Collected here are the surface energy, density of states near the Fermi level, mean nearest-neighbour distance and work function of 10 films with (010) faces that contain oxygen. None of the values is taken from experiment, since each was obtained in a PBEsol calculation with VASP.

| crystal | crystal structure | film | surface energy (J/m²) | DOS within 0.2 eV of the Fermi level (states/eV per atom) | mean nearest-neighbour distance (Å) | work function (eV) |
|---|---|---|---|---|---|---|
| Ag3O4(010) | P2_1/c | 4.6 Å | 1.1 | 0.863 | 1.9855 | 6.351 |
| NbWO4(010) | Cmmm | 7.0 Å | 1.1 | 0.480 | 1.9485 | 5.255 |
| NaLiTi2O4(010) | C2/m | 4.4 Å | 1.4 | 0.153 | 1.9768 | 2.519 |
| TiNbO4(010) | Cmmm | 13.5 Å | 0.6 | 0.558 | 1.9416 | 4.434 |
| NaO2(010) | Pnnm | 13.9 Å | 0.4 | 1.155 | 1.6691 | 4.791 |
| RuGeO4(010) | Cmmm | 6.3 Å | 1.2 | 0.575 | 1.8579 | 6.109 |
| PtRhO4(010) | Cmmm | 9.6 Å | 1.1 | 0.577 | 1.9561 | 6.560 |
| NaCoO2(010) | Pmmn | 6.5 Å | 0.4 | 0.652 | 1.9887 | 3.790 |
| WMoO4(010) | Cmmm | 10.5 Å | 1.6 | 0.361 | 1.9434 | 5.162 |
| RhIrO4(010) | Cmmm | 6.4 Å | 1.3 | 0.651 | 1.9471 | 6.213 |

Crystals with a higher surface energy tend to have a lower density of states near the Fermi level, although the trend is not strict. One pair that departs from this trend is RhIrO4(010) and NbWO4(010). Although the surface energy of RhIrO4(010) is higher (1.3 J/m² compared with 1.1 J/m²), its density of states near the Fermi level of 0.651 states/eV per atom is higher than the 0.480 states/eV per atom found for NbWO4(010). Another exception is found when Ag3O4(010) is compared with TiNbO4(010). With 1.1 J/m² against 0.6 J/m², Ag3O4(010) has the higher surface energy of the two, yet its density of states near the Fermi level is higher, namely 0.863 states/eV per atom as opposed to 0.558 states/eV per atom for TiNbO4(010). The density of states near the Fermi level spans a range from 0.153 states/eV per atom for NaLiTi2O4(010) up to 1.155 states/eV per atom for NaO2(010).